## Calculated maximum zone-centre phonon frequency without LO shift, transverse speed of sound, formation energy and shear modulus of crystals of space group Pmmm

Using MACE and MACE-MPA-0, we obtained the maximum zone-centre phonon frequency without LO shift, transverse speed of sound, formation energy and shear modulus of 8 crystals of space group Pmmm, listed in the table that follows.

| crystal | max. phonon at Γ, no LO shift (cm⁻¹) | transverse speed of sound (km/s) | formation energy (eV/atom) | shear modulus (GPa) |
|---|---|---|---|---|
| HfTi2NbO8 | 740 | 3.8 | -3.1416 | 82.68 |
| Hf2SiGeO8 | 887 | 3.8 | -2.8260 | 104.97 |
| TiSi2SnO8 | 866 | 5.0 | -2.4839 | 121.88 |
| Mg2Pb2Te3Se | 191 | 1.9 | -0.6167 | 22.43 |
| TaNbAl12Mo2 | 371 | 4.3 | -0.3614 | 100.63 |
| TaRu2W | 182 | 2.2 | -0.0714 | 75.50 |
| Ta2AgAu | 163 | 1.9 | 0.1559 | 56.07 |
| CoAgRu2 | 194 | 2.5 | 0.4926 | 67.52 |

Broadly, where the shear modulus is higher, the transverse speed of sound is higher too. Hf2SiGeO8 and TaNbAl12Mo2 run against this pattern. Hf2SiGeO8 has the higher shear modulus (104.97 GPa vs. 100.63 GPa), and still its transverse speed of sound, 3.8 km/s, is lower than the 4.3 km/s found for TaNbAl12Mo2. The mean shear modulus is 103.18 GPa among the 3 entries that contain oxygen and 64.43 GPa among those that do not. Of all the entries, TiSi2SnO8 reaches the highest shear modulus (121.88 GPa), while Mg2Pb2Te3Se has the lowest shear modulus (22.43 GPa). Calculations of this kind do not tell us whether all of these crystals can be made, and some of them exist only on paper.